This table collects the volume per atom, band gap and density of 17 crystals that contain oxygen. Each value was calculated in VASP with BLYP.

```json
[
  {"crystal": "SiO2 (fluorite)", "volume per atom (Å³)": 8.233, "band gap (eV)": 1.5, "density (g/cm³)": 4.0},
  {"crystal": "LiTaO3 (R3c)", "volume per atom (Å³)": 11.150, "band gap (eV)": 3.6, "density (g/cm³)": 7.0},
  {"crystal": "Zr2HfO6 (I4/mmm)", "volume per atom (Å³)": 11.412, "band gap (eV)": 3.3, "density (g/cm³)": 7.4},
  {"crystal": "HfGeO4 (Cmmm)", "volume per atom (Å³)": 11.633, "band gap (eV)": 1.4, "density (g/cm³)": 7.5},
  {"crystal": "NbO2 (rutile)", "volume per atom (Å³)": 12.332, "band gap (eV)": 0.0, "density (g/cm³)": 5.6},
  {"crystal": "MgO (zinc blende)", "volume per atom (Å³)": 12.397, "band gap (eV)": 3.7, "density (g/cm³)": 2.7},
  {"crystal": "HfWO4 (Cmmm)", "volume per atom (Å³)": 12.513, "band gap (eV)": 0.0, "density (g/cm³)": 9.4},
  {"crystal": "Sr2TiSnO6 (Pmm2)", "volume per atom (Å³)": 13.619, "band gap (eV)": 2.0, "density (g/cm³)": 5.3},
  {"crystal": "BaSrMgWO6 (F-43m)", "volume per atom (Å³)": 13.725, "band gap (eV)": 2.8, "density (g/cm³)": 6.4},
  {"crystal": "Ba2MgWO6 (Fm-3m)", "volume per atom (Å³)": 14.277, "band gap (eV)": 2.8, "density (g/cm³)": 6.7},
  {"crystal": "BaTaO3 (cubic perovskite)", "volume per atom (Å³)": 14.600, "band gap (eV)": 0.0, "density (g/cm³)": 8.3},
  {"crystal": "SrCaZr2O6 (P4/mmm)", "volume per atom (Å³)": 14.727, "band gap (eV)": 3.3, "density (g/cm³)": 4.6},
  {"crystal": "KHf2BiO6 (Pmm2)", "volume per atom (Å³)": 14.846, "band gap (eV)": 3.0, "density (g/cm³)": 7.8},
  {"crystal": "YAlO3 (Cc)", "volume per atom (Å³)": 15.624, "band gap (eV)": 3.8, "density (g/cm³)": 3.5},
  {"crystal": "SiO2 (C222_1)", "volume per atom (Å³)": 16.362, "band gap (eV)": 5.4, "density (g/cm³)": 2.0},
  {"crystal": "ZrSi2O6 (C222)", "volume per atom (Å³)": 17.758, "band gap (eV)": 5.0, "density (g/cm³)": 2.5},
  {"crystal": "TiSiO4 (F-43m)", "volume per atom (Å³)": 21.309, "band gap (eV)": 3.8, "density (g/cm³)": 1.8}
]
```

- Averaged over the 4 crystals that contain silicon, the band gap is 3.9 eV. For the remaining crystals the mean is 2.3 eV.
- The table shows a tendency for the band gap to be smaller in crystals whose density is higher.
- One counterexample is LiTaO3, whose density of 7.0 g/cm³ is higher than that of SiO2 (fluorite) (4.0 g/cm³). Its band gap of 3.6 eV is nevertheless larger than the 1.5 eV found for SiO2 (fluorite).
- Another counterexample is given by KHf2BiO6 and NbO2. With 7.8 g/cm³, the density of KHf2BiO6 is higher than the 5.6 g/cm³ of NbO2, whereas the band gap of KHf2BiO6, 3.0 eV, is larger than that of NbO2, 0.0 eV.

Calculations such as these cannot establish that every crystal here can be made, and some of the crystals exist only on paper.